**Calculated defect formation energy, outward shift of the neighbours, maximum shift of a host atom and density of states near the Fermi level for point defects in crystals that contain carbon**

Here are the defect formation energy, outward shift of the neighbours, maximum shift of a host atom and density of states near the Fermi level I got for 17 point defects in crystals that contain carbon. All values were calculated in the unnamed plane-wave code with PBEsol.

| crystal | crystal structure | defect | defect formation energy (eV) | mean outward shift of neighbours (Å) | max. shift of a host atom (Å) | DOS within 0.4 eV of the Fermi level (states/eV per atom) |
|---|---|---|---|---|---|---|
| Zr3HfC4 | Pm-3m | Zr vacancy, cell of 31 atoms | 9.39 | 0.09 | 0.098 | 0.3 |
| Ti3CN2 | C2/m | Ti vacancy (site 3 of 4), cell of 35 atoms | 5.70 | 0.06 | 0.094 | 0.3 |
| Zr3NbC2N2 | R-3m | Zr vacancy (next to 3 C and 3 N), cell of 31 atoms | 5.26 | 0.07 | 0.126 | 0.3 |
| TaNb2C3 | P2/m | Nb vacancy (site 3 of 3), cell of 23 atoms | 5.05 | 0.03 | 0.071 | 0.3 |
| Nb2C | CdI2 type | Nb vacancy, −1% biaxial strain in the (0001) plane, cell of 26 atoms | 5.00 | 0.05 | 0.056 | 0.6 |
| Zr5Sn2C3 | R-3m | Zr vacancy (site 2 of 3), cell of 29 atoms | 4.92 | 0.13 | 0.138 | 0.3 |
| TiTaCN | R3m | Ti vacancy, cell of 27 atoms | 4.32 | 0.06 | 0.127 | 0.3 |
| Zr5Al2C3 | R-3m | Al-on-Zr antisite (site 1 of 3), cell of 30 atoms | 3.66 | -0.03 | 0.055 | 0.4 |
| TaSi4C5 | R3m | Si-on-C antisite (site 5 of 5), cell of 40 atoms | 3.30 | 0.29 | 0.702 | 0.3 |
| YC6 | P6_3/mmc | C vacancy, cell of 41 atoms | 2.31 | 0.05 | 1.017 | 0.2 |
| Nb10Si6C | P-31m | Nb vacancy (site 2 of 3), cell of 33 atoms | 1.93 | -0.11 | 0.120 | 0.5 |
| Ti4Al2WC3 | R3m | Al-on-W antisite, cell of 40 atoms | 1.22 | -0.01 | 0.037 | 0.4 |
| Zr2Ta5C7 | C2/m | C vacancy (site 1 of 4), cell of 27 atoms | 0.76 | 0.08 | 0.115 | 0.3 |
| Si9GeC4 | Cm | C vacancy (site 1 of 4), cell of 41 atoms | 0.72 | -0.22 | 0.839 | 0.2 |
| TaVC2 | P4/mmm | V-on-Ta antisite, cell of 32 atoms | 0.28 | -0.04 | 0.072 | 0.5 |
| HfNbAlC | P-3m1 | Hf-on-Nb antisite, cell of 32 atoms | -0.36 | 0.01 | 0.070 | 0.3 |
| Y8C3N | R-3m | N-on-C antisite, cell of 24 atoms | -2.60 | -0.02 | 0.018 | 0.8 |

In terms of maximum shift of a host atom, the C vacancy in YC6 was at the top with 1.017 Å and the N-on-C antisite in Y8C3N at the bottom with 0.018 Å. Crystals with a larger maximum shift of a host atom mostly had a lower density of states near the Fermi level. The Nb vacancy in Nb10Si6C and the Hf-on-Nb antisite in HfNbAlC did not fit this. The maximum shift of a host atom of the Nb vacancy in Nb10Si6C was larger (0.120 Å against 0.070 Å), but its density of states near the Fermi level was higher, 0.5 states/eV per atom against 0.3 states/eV per atom. Averaged over the 3 crystals that contain silicon, the maximum shift of a host atom was 0.554 Å. For the others the mean was 0.150 Å. The defects were neutral, and their energies were for atoms exchanged with the pure elements.